Calculated density, formation energy and volume per atom of crystals of space group P-6m2

The table lists the density, formation energy and volume per atom of 18 crystals of space group P-6m2. The values were calculated with PBE+D3(BJ) in Quantum ESPRESSO.

```
crystal,density (g/cm³),formation energy (eV/atom),volume per atom (Å³)
Hg6AsP,12.2,0.32,22.30
In2CdSiO6,6.0,-1.55,12.88
ZnIn2SiO6,5.9,-1.71,11.75
InBSbN,5.7,0.67,19.08
MgIn2SiO6,5.5,-1.98,11.51
In2SeS,5.1,-0.53,27.81
GaSe,5.0,-0.56,24.47
Ga2SeS,4.6,-0.64,22.85
Ga6PN5,4.3,0.23,16.81
AlGaAsN,3.9,0.46,19.81
AlAsPN,3.8,0.63,16.26
Na2Be2SbAs,3.6,-0.22,20.04
Al6SiGe,3.4,0.10,15.91
Al4B4As3PN4,3.3,-0.23,14.74
Al2SeS,3.0,-0.78,22.96
B4AsN3,2.9,0.25,11.45
MgSiN2,2.6,0.39,12.86
Al6PN5,2.2,-0.28,16.46
```

Knowing the density of a crystal in this table says little about its formation energy.